**Density and volume per atom of crystals of three elements**

The table below gives the density and volume per atom of 9 crystals of three elements, calculated with SevenNet-0 in SevenNet 0.13.0. Mean atomic masses are included for reference. They are fixed by the composition and do not come from the calculations.

| crystal | structure | density (g/cm³) | mean atomic mass (u) | volume per atom (Å³) |
|---|---|---|---|---|
| Na6BiP | R-3m | 3.10 | 47.2 | 25.334 |
| Si4Ge3C | P-43m | 3.86 | 42.8 | 18.417 |
| LaBC | I4mm | 4.96 | 53.9 | 18.051 |
| RbZnF3 | cubic perovskite | 4.69 | 41.6 | 14.702 |
| YInN2 | Imm2 | 6.89 | 57.9 | 13.970 |
| CoSiGe | P4/nmm | 6.34 | 53.2 | 13.948 |
| Zn2CuO3 | P6_3mc | 5.50 | 40.4 | 12.185 |
| ZrNbN2 | Pmmn | 7.59 | 53.0 | 11.597 |
| ScGaN2 | R-3m | 5.56 | 35.7 | 10.648 |

The highest density in the table belongs to ZrNbN2 (7.59 g/cm³). The lowest density belongs to Na6BiP (3.10 g/cm³). There is a general tendency for the volume per atom to be smaller where the density is higher, although the pattern is not strict.

One departure from the trend involves YInN2 and Zn2CuO3. The density is 6.89 g/cm³ for YInN2 and 5.50 g/cm³ for Zn2CuO3, whereas the volume per atom is 13.970 Å³ and 12.185 Å³ respectively, so the volume per atom of YInN2 is larger despite its higher density. Despite occupying more volume per atom, YInN2 is denser than Zn2CuO3, since its average atomic mass of 57.9 u exceeds the 40.4 u of Zn2CuO3 by enough to outweigh the difference in volume. Splitting the table, the 3 entries that contain nitrogen average 6.68 g/cm³ in density, compared with 4.74 g/cm³ for the others.